This table gives calculated lattice parameter a and density for 10 crystals of space group P6_3/m. The calculations used PET-OMat-S+D3(BJ) and were run in UPET.

| crystal | a (Å) | density (g/cm³) |
|---|---|---|
| Ge3N4 | 8.079 | 5.2 |
| Ge3Bi2O9 | 6.982 | 6.1 |
| Si3As3N | 9.207 | 3.8 |
| Sr3InN3 | 7.771 | 4.9 |
| Sr3AlN3 | 7.537 | 4.2 |
| Al2Cu2Bi2S3Cl8 | 6.542 | 3.8 |
| YCl3 | 7.328 | 3.5 |
| LaCl3 | 7.439 | 3.9 |
| Sn3N4 | 8.875 | 5.8 |
| Si3N4 | 7.617 | 3.2 |

The lattice parameter a does not follow the density in any clear way. Swapping one element for the next one down its group raises the lattice parameter a each time: Si3N4 7.617 Å, Ge3N4 8.079 Å, Sn3N4 8.875 Å.